# Films with (001) faces that contain oxygen: minimum direct gap, ionisation energy and electron affinity

Below are the minimum direct gap, ionisation energy and electron affinity of 8 films with (001) faces that contain oxygen, each calculated with HSE06@PBE using GPAW. I used structures that had already been relaxed with PBE.

```
crystal       crystal structure                    film  minimum direct gap (eV)  ionisation energy (eV)  electron affinity (eV)
KSeClO3(001)                  –  7 Å, Se at the surface                      2.4                     6.4                   4.079
Ba2SnO4(001)             I4/mmm                   6.7 Å                      3.7                     4.8                   1.235
SiO2(001)                rutile                  16.2 Å                      4.4                     8.1                   3.731
HfSiO4(001)              P2_1/c                   7.5 Å                      4.9                     7.1                   2.141
Al2O3(001)                 C2/m                  16.5 Å                      4.6                     7.9                   3.323
SnO2(001)                rutile                   8.1 Å                      1.9                     7.9                   5.941
Ag2CO3(001)              P2_1/m                  15.0 Å                      2.2                     7.3                   5.151
ZnSnO3(001)                C2/m                   7.7 Å                      3.2                     9.0                   5.929
```

As a rule, the minimum direct gap is smaller where the electron affinity is larger, with some exceptions. Al2O3(001) and Ba2SnO4(001) do not fit the tendency. With 3.323 eV against 1.235 eV, Al2O3(001) has the larger electron affinity, while its minimum direct gap of 4.6 eV is larger than the 3.7 eV of Ba2SnO4(001). With electron affinities of 5.941 eV and 5.929 eV, SnO2(001) and ZnSnO3(001) are almost alike. Their minimum direct gaps, 1.9 eV and 3.2 eV, are not.